Crystals that contain phosphorus: calculated band gap, mean nearest-neighbour distance and density

This table summarises the band gap, mean nearest-neighbour distance and density of 8 crystals that contain phosphorus. Each value comes from a PBE+U calculation run in SIESTA.

| crystal | structure | band gap (eV) | mean nearest-neighbour distance (Å) | density (g/cm³) |
|---|---|---|---|---|
| VPO5 | C2/m | 1.92 | 1.5682 | 3.140 |
| TaVP2O10 | Cm | 1.91 | 1.5868 | 4.257 |
| TaPO5 | C2/m | 3.99 | 1.6062 | 5.275 |
| Li2NiP2O7 | Imma | 1.93 | 1.6553 | 2.782 |
| Mn2P2O7 | C2/m | 3.37 | 1.6672 | 3.589 |
| Li2PdP2O7 | Imma | 0.87 | 1.6676 | 3.156 |
| Li2PtP2O7 | Imma | 0.94 | 1.6677 | 4.094 |
| VMn2PO7 | Cm | 2.01 | 1.7226 | 3.632 |

TaPO5 tops the table for band gap with 3.99 eV, while Li2PdP2O7 comes last with 0.87 eV. Within this set, knowing the density of a crystal says little about its band gap. No monotonic trend in the band gap is seen when a single element is taken down its group: Li2NiP2O7 1.93 eV, Li2PdP2O7 0.87 eV, Li2PtP2O7 0.94 eV. For the 3 entries that contain lithium, the mean band gap comes to 1.25 eV. For all other entries it is 2.64 eV. For Mn2P2O7, the density is 3.589 g/cm³ and the band gap 3.37 eV. For VMn2PO7, the figures are 3.632 g/cm³ and 2.01 eV, so a similar density comes with a clearly different band gap.